Each row is one of 12 crystals of space group Pnma that contain phosphorus. The columns hold the lattice parameter c and mean nearest-neighbour distance. We calculated them in GPAW 26.7.0 with PBEsol.

```
crystal  c (Å)  mean nearest-neighbour distance (Å)
ZrP2      8.72                                2.579
ZrNbP     8.24                                2.583
ZrVP      7.83                                2.497
ZrRuP     7.28                                2.502
MgCuP     7.06                                2.450
Rh2P      7.05                                2.291
NbMnP     7.04                                2.371
TaFeP     6.89                                2.345
FeMoP     6.67                                2.278
Co2P      6.55                                2.170
FeP       5.73                                2.215
CoP       5.48                                2.186
```

In most cases a larger mean nearest-neighbour distance goes with a larger lattice parameter c. The tendency does not always hold. For ZrNbP the mean nearest-neighbour distance is 2.583 Å, for ZrP2 it is 2.579 Å. The lattice parameter c of ZrNbP is 8.24 Å, which is smaller than the 8.72 Å of ZrP2. The mean lattice parameter c is 8.02 Å for the 4 crystals that contain zirconium. It is 6.56 Å for all the others.